# Crystals of two elements: calculated maximum atomic spin moments

Listed below are the maximum atomic spin moments of 6 crystals of two elements, as calculated using LDA and the Quantum ESPRESSO 7.5 code. These calculations were performed on structures relaxed earlier with r2SCAN+rVV10. The mean atomic mass listed in the table follows from the composition and requires no calculation.

| crystal | structure | mean atomic mass (u) | max. spin moment of an atom (μB) |
|---|---|---|---|
| MoSe2 | Pa-3 | 85 | 1.113 |
| FeCl2 | CdI2 type | 42 | 3.434 |
| CrBr3 | R-3 | 73 | 2.775 |
| MnCl3 | R-3 | 40 | 3.513 |
| FeBr2 | CdI2 type | 72 | 3.430 |
| FeI2 | CdI2 type | 103 | 3.384 |

As a rule, though not without exceptions, crystals whose mean atomic mass is higher have a smaller maximum atomic spin moment. One departure from the trend involves FeI2 and MoSe2: FeI2 has the higher mean atomic mass of the two (103 u versus 85 u) but the larger maximum atomic spin moment (3.384 μB versus 1.113 μB). Descending the group, the maximum atomic spin moment declines steadily (FeCl2 3.434 μB, FeBr2 3.430 μB, FeI2 3.384 μB).